The table gives work function and density of states near the Fermi level for 7 sheets that contain carbon, calculated with PBEsol in GPAW.

| crystal | work function (eV) | DOS within 0.2 eV of the Fermi level (states/eV per atom) |
|---|---|---|
| AuC12 | 4.569 | 0.1 |
| NaC12 | 3.590 | 0.2 |
| AgC12 | 4.256 | 0.1 |
| YCI | 4.481 | 0.3 |
| LiC12 | 3.414 | 0.2 |
| WSeC | 4.087 | 0.3 |
| Nb2CO2 | 5.715 | 0.2 |

There is no clear relation between the work function and the density of states near the Fermi level in this table.